The table lists the minimum direct gaps of 10 crystals that contain beryllium, calculated with HSE06@PBE in GPAW 26.7.0. A relaxation with PBEsol preceded these calculations and supplied the crystal structures. The mean atomic mass is not a calculated result but follows directly from the chemical formula.

```
crystal     structure  minimum direct gap (eV)  mean atomic mass (u)
Li2BeSiO4          Pc                    8.209                  14.4
Mg3BeO4          P3m1                    5.691                  18.2
BeS3          P-42_1m                    2.910                  26.3
ZnBeO2          I-42d                    4.646                  26.6
ZnBeO2           C2/m                    4.040                  26.6
ZnBe3SeO3          Pm                    1.304                  27.4
KBeSb          P6_3mc                    1.177                  56.6
Be4Te3Se        P-4m2                    2.543                  62.2
BeCd3Se2S2       P3m1                    1.811                  71.0
BaBeTe2          R-3m                    1.670                 100.4
```

A higher mean atomic mass tends to go with a smaller minimum direct gap, although not in every case. Take Be4Te3Se and ZnBe3SeO3. The mean atomic mass of Be4Te3Se is higher, 62.2 u against 27.4 u, but its minimum direct gap, 2.543 eV, is larger than that of ZnBe3SeO3, 1.304 eV. BeCd3Se2S2 is a further exception when compared with KBeSb. Its mean atomic mass is higher, 71.0 u versus 56.6 u, but its minimum direct gap is larger, 1.811 eV versus 1.177 eV. A mean minimum direct gap of 4.778 eV applies to the 5 crystals that contain oxygen, while the rest average 2.022 eV. Of all entries, the largest minimum direct gap belongs to Li2BeSiO4 (8.209 eV) and the smallest minimum direct gap to KBeSb (1.177 eV). Whether all of these crystals can be prepared is not shown by such calculations, and several exist only in theory.